**Computed volumes per atom for a set of crystals that contain indium**

Below we give the volumes per atom for 14 crystals that contain indium, as calculated with PBE+D4 in CP2K. We derive the mean atomic mass from each formula, independently of the calculations.

```
crystal              volume per atom (Å³)  mean atomic mass (u)
In4BiSb3 (P-4m2)                   36.284                 129.2
InTe (R3m)                         35.539                 121.2
AlIn2Sb2As (P3m1)                  30.962                  95.8
In6Sb3AsP2 (Pmm2)                  30.833                  99.3
AlIn2Sb2As (Imm2)                  30.712                  95.8
In4TeSe2S (P3m1)                   30.224                  97.1
InSe (P6_3/mmc)                    29.690                  96.9
In3SbP2 (Imm2)                     28.627                  88.0
Al2In2SbAs2P (Pmm2)                26.326                  73.3
GaIn2As2P (I-4m2)                  25.776                  80.0
CaIn2AsP (P6_3mc)                  25.771                  75.1
In2Se2S (P3m1)                     24.689                  83.9
Ga2In4Sb3As3 (Amm2)                24.372                  99.1
GaInO2 (P6_3/mmc)                  13.018                  54.1
```

The volume per atom and the mean atomic mass follow a common trend: where the volume per atom is larger, the mean atomic mass is usually higher too. The trend does not hold for In3SbP2 and Ga2In4Sb3As3. Although the volume per atom of In3SbP2 is larger (28.627 Å³ against 24.372 Å³), its mean atomic mass is lower (88.0 u against 99.1 u). With 36.284 Å³, In4BiSb3 reaches the largest volume per atom of the set. GaInO2 marks the other end with 13.018 Å³.